In this exercise we examine 11 crystals of space group Cm. The table reports their effective hole mass and volume per atom, each calculated with vdW-DF-cx as implemented in SIESTA.

| crystal | hole mass (mₑ) | volume per atom (Å³) |
|---|---|---|
| Cd2TeSe | 0.18 | 31.10 |
| GaAlSb2 | 0.10 | 29.72 |
| Al8Sb3As5 | 0.22 | 25.70 |
| WSeS | 0.77 | 19.15 |
| In4TeSeS2 | 0.18 | 29.92 |
| Cs2Y2Hg2Se3S3 | 0.50 | 29.25 |
| GaAlP2 | 0.34 | 20.92 |
| MgZn5O6 | 0.62 | 12.01 |
| Mg2ZnCdTe4 | 0.28 | 33.35 |
| Mg2ZnCdS4 | 0.48 | 23.00 |
| Sc2GeSnO7 | 4.24 | 13.40 |

The volume per atom ranges from 12.01 Å³ for MgZn5O6 to 33.35 Å³ for Mg2ZnCdTe4. The volume per atom and the effective hole mass tend to move in opposite directions: where the volume per atom is larger, the effective hole mass is mostly smaller.

Consider, as a counterexample, Mg2ZnCdTe4 and GaAlSb2. The volume per atom is 33.35 Å³ for Mg2ZnCdTe4 and 29.72 Å³ for GaAlSb2, whereas the effective hole mass is 0.28 mₑ and 0.10 mₑ, so the effective hole mass of Mg2ZnCdTe4 is larger despite its larger volume per atom. Grouping the table, we obtain a mean volume per atom of 31.46 Å³ for the 3 crystals that contain tellurium and of 21.64 Å³ for all others.